Films that contain antimony: calculated work function and density of states near the Fermi level

All entries in the table below, the work function and density of states near the Fermi level of 9 films that contain antimony, are results of calculations with r2SCAN performed in VASP. All structures were first relaxed with PBE and then used as they were.

| crystal | crystal structure | film | work function (eV) | DOS within 0.2 eV of the Fermi level (states/eV per atom) |
|---|---|---|---|---|
| TiSb2(101) | I4/mcm | 6.6 Å | 4.44 | 0.554 |
| GaSb(100) | I-4m2 | 11.1 Å | 4.53 | 0.319 |
| La2Sb(100) | I4/mmm | 4.7 Å | 2.75 | 1.710 |
| PtSb2(001) | Pa-3 | 9.8 Å | 4.78 | 0.301 |
| Mg2Sb3(11-20) | P-3m1 | 7.2 Å | 4.60 | 0.448 |
| NiSb2(010) | Pnnm | 9.6 Å | 4.68 | 0.523 |
| GeSb2Te4(10-11) | R-3m | 7.5 Å | 5.01 | 0.557 |
| LiPd2Sb(110) | Heusler | 4.5 Å | 3.93 | 0.464 |
| SrCu2Sb2(100) | P4/nmm | 11.5 Å | 3.98 | 0.295 |

The density of states near the Fermi level is highest for La2Sb(100) (1.710 states/eV per atom) and lowest for SrCu2Sb2(100) (0.295 states/eV per atom). No clear connection between the work function and the density of states near the Fermi level emerges from these data.